Here are the change in volume per atom and distance to the site's neighbours I calculated for 11 point defects in crystals that contain nitrogen, using r2SCAN as implemented in the unnamed plane-wave code.

```
crystal   crystal structure                      defect  change in volume (%)  mean distance to neighbours (Å)
Sc5N4                  R-3m                       25% P                  11.7                           2.5329
InN                wurtzite                     12.5% S                   7.8                           2.4925
Zr3CN                   R3c   S-doped, cell of 30 atoms                   2.2                           2.4771
Zr3InN2            P6_3/mmc   P-doped, cell of 36 atoms                   2.5                           2.4770
Y3Sc4N7                 R3m  Pb-doped, cell of 42 atoms                   1.4                           2.4275
Nb2Cr2CN               P4mm  Cl-doped, cell of 24 atoms                   4.2                           2.3767
Sc4InN5                C2/m   O-doped, cell of 30 atoms                  -0.2                           2.3024
VW2N3                  Amm2                      25% Sn                   4.4                           2.2440
TiNb2N3                Cmcm                    12.5% Hf                   0.8                           2.2146
TiNb4N5              I4/mmm   W-doped, cell of 50 atoms                  -0.2                           2.2022
GaAlN2                 P3m1                    16.7% Zn                   0.9                           1.9880
```

The change in volume per atom follows the distance to the site's neighbours fairly well, in the sense that crystals whose distance to the site's neighbours is larger mostly have a larger change in volume per atom too. An example that does not follow the pattern is S-doped Zr3CN, whose distance to the site's neighbours of 2.4771 Å exceeds the 2.2440 Å of VW2N3 with 25% Sn, while the change in volume per atom of S-doped Zr3CN (2.2 %) is smaller than that of VW2N3 with 25% Sn (4.4 %). For InN with 12.5% S and S-doped Zr3CN the distance to the site's neighbours is nearly the same, 2.4925 Å against 2.4771 Å, whereas the change in volume per atom differs markedly, 7.8 % against 2.2 %.